### Crystals of space group P3m1: formation energies

We look at the formation energies of 18 crystals of space group P3m1. The numbers are calculated, not measured. The method is RPA@r2SCAN, and the program is VASP. Structure relaxation was done separately, with r2SCAN. Mean atomic mass needs no calculation of the crystal. The formula fixes it.

```
crystal    formation energy (eV/atom)  mean atomic mass (u)
TiNb2SiC4                       0.009                  38.7
Ti2NbSiC4                      -0.069                  33.1
VMo7C4                         -0.141                  64.2
GaInP2                         -0.374                  61.6
AlInAs2                        -0.459                  72.9
AlGa2PN2                       -0.489                  37.6
AlGa2As2P                      -0.554                  57.9
ZrCuN2                         -0.557                  45.7
ZnCuS2                         -0.606                  48.3
TiCoN2                         -0.616                  33.7
LiInTe2                        -0.630                  94.2
HfCdN2                         -0.873                  79.7
TiZnN2                         -0.889                  35.3
AlSiCN                         -0.938                  20.3
ZrZnN2                         -1.044                  46.2
HfZnN2                         -1.101                  68.0
MgZrN2                         -1.426                  35.9
ZrHf2TaN4                      -1.598                  85.6
```

Compare the formation energy with the mean atomic mass. No clear pattern connects the two in this table. Split the table into two groups. The 3 crystals that contain hafnium average -1.191 eV/atom in formation energy. The rest average -0.586 eV/atom.